### Calculated values for crystals that contain yttrium, elastic constant C44 and formation energy

Using MACE-MPA-0 in MACE, we computed the elastic constant C44 and formation energy of 12 crystals that contain yttrium. The table summarizes what came out.

<table>
<tr><th>crystal</th><th>C44 (GPa)</th><th>formation energy (eV/atom)</th></tr>
<tr><td>YGe3H3O6 (R3m)</td><td>3.77</td><td>−1.54</td></tr>
<tr><td>YCd4SbS4 (P4/mmm)</td><td>12.84</td><td>−0.63</td></tr>
<tr><td>YB6 (Pm-3m)</td><td>18.84</td><td>−0.42</td></tr>
<tr><td>YCuO2 (R-3m)</td><td>20.70</td><td>−2.50</td></tr>
<tr><td>YPbPSe (P4/mmm)</td><td>21.28</td><td>−0.96</td></tr>
<tr><td>LaYBe3As4 (P-6m2)</td><td>24.04</td><td>−0.57</td></tr>
<tr><td>LuYS3 (R32)</td><td>33.28</td><td>−2.07</td></tr>
<tr><td>YZn (CsCl type)</td><td>42.48</td><td>−0.37</td></tr>
<tr><td>Y6ZnInC2 (P4/mmm)</td><td>50.09</td><td>−0.43</td></tr>
<tr><td>Y2In3N5 (R-3m)</td><td>64.76</td><td>−0.53</td></tr>
<tr><td>LaYAl2O6 (P4/mmm)</td><td>135.95</td><td>−3.40</td></tr>
<tr><td>YSc4InN6 (P4mm)</td><td>139.75</td><td>−1.51</td></tr>
</table>

The elastic constant C44 and the formation energy of these crystals do not follow each other in any clear way.

Whether all of these crystals can be made is not something these calculations show, and a few exist only on paper.